**Values of net spin moment per atom and mean nearest-neighbour distance obtained for films with (11-20) faces**

The following table contains the net spin moment per atom and mean nearest-neighbour distance of 15 films with (11-20) faces. These values were obtained by calculation with PBEsol, run in the unnamed code.

| crystal | crystal structure | film | net moment per atom (μB) | mean nearest-neighbour distance (Å) |
|---|---|---|---|---|
| Mn2TeSe(11-20) | R3m | 4.2 Å | 2.48 | 2.501 |
| CrTe(11-20) | NiAs type | 8.1 Å | 1.81 | 2.693 |
| LiGdSe2(11-20) | R-3m | 8.1 Å | 1.75 | 2.620 |
| Mn2NiAuSb2(11-20) | R3m | 4.3 Å | 1.50 | 2.458 |
| MnSb(11-20) | NiAs type | 4.0 Å | 1.47 | 2.600 |
| EuZn2P2(11-20) | P-3m1 | 6.0 Å | 1.40 | 2.474 |
| EuAl2GaAs(11-20) | P3m1 | 4.2 Å | 1.40 | 2.616 |
| MnFeSeS(11-20) | R3m | 3.5 Å | 1.25 | 2.251 |
| CoAg(11-20) | WC type | 6.7 Å | 0.84 | 2.442 |
| Ni6Pt(11-20) | R-3m | 3.8 Å | 0.72 | 2.341 |
| CsCrS2(11-20) | R-3m | 5.5 Å | 0.54 | 2.545 |
| CoCu2Ag(11-20) | P3m1 | 7.8 Å | 0.43 | 2.434 |
| CoAs2O6(11-20) | P-31m | 9.6 Å | 0.33 | 1.823 |
| MgMnMo2N4(11-20) | P-3m1 | 4.3 Å | 0.19 | 1.966 |
| CeYAsN(11-20) | – | 8 Å, Y at the surface | 0.17 | 2.376 |

Of the crystals in the table, Mn2TeSe(11-20) had the largest net spin moment per atom, at 2.48 μB, and CeYAsN(11-20) the smallest, at 0.17 μB. On the whole, where the net spin moment per atom was larger, the mean nearest-neighbour distance was larger too.

This tendency did not hold for Mn2TeSe(11-20) and EuAl2GaAs(11-20). Although Mn2TeSe(11-20) had the larger net spin moment per atom (2.48 μB against 1.40 μB), its mean nearest-neighbour distance of 2.501 Å was smaller than the 2.616 Å of EuAl2GaAs(11-20). A mean net spin moment per atom of 1.83 μB was found for the 3 crystals that contain selenium, against 0.90 μB for the rest.